The values below are calculated, not measured. They give the density and volume per atom of 10 crystals of space group P3m1, from WC runs in Quantum ESPRESSO.

```
crystal   density (g/cm³)  volume per atom (Å³)
AlInBiP               5.6                 28.42
AlInSbP               4.5                 27.13
BaMg2AsP              3.8                 25.58
Zn2TeSe               5.6                 25.16
AlInAsP               4.3                 24.11
MgZnSeS               3.7                 22.44
Si3Ge                 3.2                 20.66
ZrNbN2                6.3                 13.96
MgGeN2                4.3                 12.02
ZnSiN2                4.8                 10.48
```

The volume per atom is largest for AlInBiP (28.42 Å³) and smallest for ZnSiN2 (10.48 Å³). We see no clear link between the volume per atom and the density in these data.

Density is the mean atomic mass divided by the volume per atom. With the mass in u and the volume in Å³, multiply by 1.6605 to get g/cm³. The volume per atom is almost equal for BaMg2AsP (25.58 Å³) and Zn2TeSe (25.16 Å³). The density is not: 3.8 g/cm³ for BaMg2AsP, 5.6 g/cm³ for Zn2TeSe. Split the table in two. The 3 crystals that contain nitrogen have a mean volume per atom of 12.15 Å³. The remaining ones average 24.79 Å³.